### Mean nearest-neighbour distance, density of states near the Fermi level and surface energy of films that contain nickel from calculation

We report the mean nearest-neighbour distance, density of states near the Fermi level and surface energy of 10 films that contain nickel. Each value was calculated with PBEsol, as implemented in the unnamed code.

<table>
<tr><th>crystal</th><th>crystal structure</th><th>film</th><th>mean nearest-neighbour distance (Å)</th><th>DOS within 0.2 eV of the Fermi level (states/eV per atom)</th><th>surface energy (J/m²)</th></tr>
<tr><td>NiCuAgSn(010)</td><td>P2_1/m</td><td>4.3 Å</td><td>2.55</td><td>0.632</td><td>1.071</td></tr>
<tr><td>NiPdGe2(010)</td><td>P2_1/m</td><td>3.5 Å</td><td>2.40</td><td>0.611</td><td>1.290</td></tr>
<tr><td>NiSi2(311)</td><td>fluorite</td><td>14.6 Å</td><td>2.29</td><td>0.208</td><td>1.509</td></tr>
<tr><td>Al4CoNiRu2(100)</td><td>I4/mmm</td><td>6.2 Å</td><td>2.48</td><td>0.843</td><td>2.312</td></tr>
<tr><td>Al6NiCuPt2(11-20)</td><td>P3m1</td><td>6.2 Å</td><td>2.46</td><td>0.406</td><td>1.582</td></tr>
<tr><td>Fe3Ni2Pt(100)</td><td>Pmma</td><td>5.5 Å</td><td>2.46</td><td>1.028</td><td>2.660</td></tr>
<tr><td>Ni2PtRu3(100)</td><td>Pmma</td><td>7.4 Å</td><td>2.48</td><td>1.704</td><td>2.782</td></tr>
<tr><td>Al5Co2NiIr2(110)</td><td>P2/m</td><td>5.3 Å</td><td>2.42</td><td>0.610</td><td>2.760</td></tr>
<tr><td>Ni3Sn(10-10)</td><td>P6_3/mmc</td><td>13.6 Å</td><td>2.49</td><td>0.912</td><td>1.588</td></tr>
<tr><td>ZnBe6Ni(11-20)</td><td>R-3m</td><td>5.5 Å</td><td>2.20</td><td>0.373</td><td>1.873</td></tr>
</table>

Ni2PtRu3(100) has the highest density of states near the Fermi level in the table, and NiSi2(311) has the lowest density of states near the Fermi level. The mean nearest-neighbour distance mostly increases together with the density of states near the Fermi level.

Fe3Ni2Pt(100) departs from this trend. Its density of states near the Fermi level is higher than that of NiCuAgSn(010) (1.028 states/eV per atom against 0.632 states/eV per atom), yet its mean nearest-neighbour distance is smaller (2.46 Å against 2.55 Å). Averaged over the 3 crystals that contain platinum, the density of states near the Fermi level is 1.046 states/eV per atom, against 0.598 states/eV per atom for the other crystals.